Below are calculated values of the change in volume per atom and distance to the site's neighbours for 18 point defects in crystals that contain strontium. The method is PET-OMat-S+D3(BJ), and the program is UPET 0.3.1.

```
crystal     crystal structure                                                                defect  change in volume (%)  mean distance to neighbours (Å)
SrSe                rock salt                                             S-doped, cell of 32 atoms                 -0.63                            3.055
BaSr3F8                 Pm-3m                                            Lu-doped, cell of 24 atoms                 -2.04                            2.282
Sr                        fcc                                            Ca-doped, cell of 27 atoms                 -0.94                            4.150
SrS3                     Aea2                                                              12.5% Lu                 -2.68                            3.003
SrHfO3                   Pnma                                                                25% Ta                 -0.77                            2.033
Sr3Sc2O6               I4/mmm                                            Na-doped, cell of 33 atoms                 -0.74                            2.645
SrH2                     Pnma                                            Ca-doped, cell of 24 atoms                 -2.68                            2.482
SrF2                   I4/mmm  La-doped, −2.25% biaxial strain in the (001) plane, cell of 24 atoms                  1.54                            2.462
Sr2NiTeO6                I4/m                                            Lu-doped, cell of 30 atoms                 -1.00                            2.493
Sr2CrClO4                Pbcm                                            Te-doped, cell of 32 atoms                  0.24                            3.573
SrCu2O2              I4_1/amd                                                                25% Cd                 15.31                            2.305
Sr2Ti3O8                 C2/m                                            Ta-doped, cell of 26 atoms                  1.64                            2.016
SrHfSb2Te2               P4mm                                            In-doped, cell of 24 atoms                  0.79                            3.017
SrSi2                  P4_332                                            Ge-doped, cell of 24 atoms                  0.67                            2.431
SrMgSe2                  R-3m                      25% Br, −1.5% biaxial strain in the (0001) plane                 10.12                            3.372
SrSc2O4                  Cmcm                                            Bi-doped, cell of 42 atoms                  2.60                            2.345
BaSrF4                   R-3m                                             Y-doped, cell of 24 atoms                 -3.86                            2.337
Sr2NbAlO6               Fm-3m                                            Pb-doped, cell of 40 atoms                  4.35                            2.124
```

For these crystals, the distance to the site's neighbours and the change in volume per atom appear unrelated. The change in volume per atom is largest for SrCu2O2 with 25% Cd, with 15.31 %. It is smallest for Y-doped BaSrF4, with -3.86 %. The distance to the site's neighbours is almost equal for SrCu2O2 with 25% Cd (2.305 Å) and Bi-doped SrSc2O4 (2.345 Å). The change in volume per atom, however, is 15.31 % for SrCu2O2 with 25% Cd and 2.60 % for Bi-doped SrSc2O4.